For 18 crystals that contain silver, the elastic constant C11, transverse speed of sound and elastic constant C33 were calculated with PBEsol in VASP 6.6.1 and collected in the table below.

<table>
<tr><th>crystal</th><th>C11 (GPa)</th><th>transverse speed of sound (km/s)</th><th>C33 (GPa)</th></tr>
<tr><td>AgI (wurtzite)</td><td>43</td><td>1.044</td><td>48</td></tr>
<tr><td>Mg2GaAgSe4 (I-42m)</td><td>68</td><td>1.905</td><td>63</td></tr>
<tr><td>AgIO4 (I4_1/a)</td><td>92</td><td>1.438</td><td>65</td></tr>
<tr><td>GaInAg2Se4 (I-4)</td><td>72</td><td>1.680</td><td>68</td></tr>
<tr><td>TlAgS2 (I-42d)</td><td>68</td><td>1.518</td><td>68</td></tr>
<tr><td>SrAgP (P6_3/mmc)</td><td>146</td><td>2.677</td><td>79</td></tr>
<tr><td>HfBeAg2S4 (I-42m)</td><td>90</td><td>1.431</td><td>85</td></tr>
<tr><td>AgGaS2 (I-42d)</td><td>94</td><td>2.137</td><td>85</td></tr>
<tr><td>Al2AgAsSe2 (I-4m2)</td><td>105</td><td>2.219</td><td>90</td></tr>
<tr><td>In4NiAg (P4/mmm)</td><td>114</td><td>1.844</td><td>99</td></tr>
<tr><td>SrAg2S2 (P-3m1)</td><td>109</td><td>2.151</td><td>103</td></tr>
<tr><td>AgAuSn (I4/mmm)</td><td>118</td><td>1.449</td><td>132</td></tr>
<tr><td>AgH (wurtzite)</td><td>127</td><td>1.697</td><td>132</td></tr>
<tr><td>ZrAg (P4/nmm)</td><td>163</td><td>2.502</td><td>163</td></tr>
<tr><td>TaAg4 (I4/m)</td><td>187</td><td>1.792</td><td>182</td></tr>
<tr><td>ZrTiAg (P4/nmm)</td><td>148</td><td>2.420</td><td>190</td></tr>
<tr><td>Al2NiAgRu (I4mm)</td><td>265</td><td>3.227</td><td>218</td></tr>
<tr><td>Li2AgN (P4/mmm)</td><td>95</td><td>2.767</td><td>258</td></tr>
</table>

Of the crystals listed, Al2NiAgRu had the highest elastic constant C11, 265 GPa, and AgI had the lowest elastic constant C11, 43 GPa. Crystals with a higher elastic constant C11 tended to have a higher elastic constant C33 as well. The tendency did not hold for SrAgP and Li2AgN. With a higher elastic constant C11 (146 GPa against 95 GPa), SrAgP nevertheless had the lower elastic constant C33 of the two (79 GPa against 258 GPa). Although the elastic constant C11 of AgGaS2 (94 GPa) was close to that of Li2AgN (95 GPa), the elastic constant C33 differed markedly between them, 85 GPa against 258 GPa.